Here we report the lattice parameter b and Debye temperature for 9 crystals of space group P2_1 that contain oxygen, all calculated with PBEsol using VASP.

```
crystal   b (Å)  elastic Debye temperature (K)
ScTaO4    5.059                         550.07
NbInS2O2  5.685                         352.05
YNbO4     5.177                         540.46
ZrNbNO3   5.097                         613.67
YTaO4     5.180                         487.28
HfNbNO3   5.069                         545.58
SiGeN2O   4.987                         626.60
AlNO4     7.626                         442.57
TiNbNO3   4.952                         685.84
```

TiNbNO3 has the highest Debye temperature in the table, at 685.84 K, and NbInS2O2 has the lowest, at 352.05 K. In most cases, a crystal whose Debye temperature is higher has a smaller lattice parameter b. Compare ZrNbNO3 with ScTaO4: ZrNbNO3 has a higher Debye temperature (613.67 K against 550.07 K), and still its lattice parameter b is larger (5.097 Å against 5.059 Å). The series TiNbNO3 685.84 K, ZrNbNO3 613.67 K, HfNbNO3 545.58 K replaces one element by the next one down its group, and the Debye temperature drops at every step. The 5 crystals that contain nitrogen have a mean Debye temperature of 582.85 K. The others average 482.47 K.